## Computed density and mean nearest-neighbour distance of crystals of space group R3m

Below are the density and mean nearest-neighbour distance of 15 crystals of space group R3m. None of these numbers are measured. They come from PET-OMat-S calculations done in UPET 0.3.1. The mean atomic mass column comes from the chemical formula alone, not from the calculations.

| crystal | mean atomic mass (u) | density (g/cm³) | mean nearest-neighbour distance (Å) |
|---|---|---|---|
| Si3C2 | 22 | 3.05 | 1.94 |
| MgS | 28 | 2.03 | 2.46 |
| ZrSi2N4 | 29 | 4.53 | 1.87 |
| NiS | 45 | 5.47 | 2.25 |
| Si3Ge2 | 46 | 3.53 | 2.40 |
| AlGaIn3N5 | 51 | 6.02 | 2.04 |
| Ga5As2PN2 | 56 | 5.11 | 2.17 |
| V2MnCoAs2 | 61 | 7.17 | 2.36 |
| CdGeP2 | 62 | 4.30 | 2.39 |
| MnCu4Sn | 71 | 8.30 | 2.61 |
| Cd6PbS7 | 79 | 4.79 | 2.59 |
| AlIn3As4 | 84 | 4.97 | 2.60 |
| Cd5Hg3Se4S4 | 100 | 5.90 | 2.62 |
| In2Au3Sb5 | 143 | 7.36 | 2.73 |
| Ta3WMo3 | 145 | 14.37 | 2.75 |

Looking at the density, the range runs from 2.03 g/cm³ for MgS up to 14.37 g/cm³ for Ta3WMo3. Crystals with a higher mean atomic mass tend to have a higher density as well, though this is a tendency rather than a strict rule. An example that does not fit is CdGeP2 against NiS: 62 u against 45 u in mean atomic mass, but 4.30 g/cm³ against 5.47 g/cm³ in density, so the density of CdGeP2 is lower. Heavier atoms do not make CdGeP2 denser here, because they take up more room than those of NiS: 23.867 Å³ per atom against 13.768 Å³. Density is mean atomic mass over volume per atom, and in this case the larger volume wins out.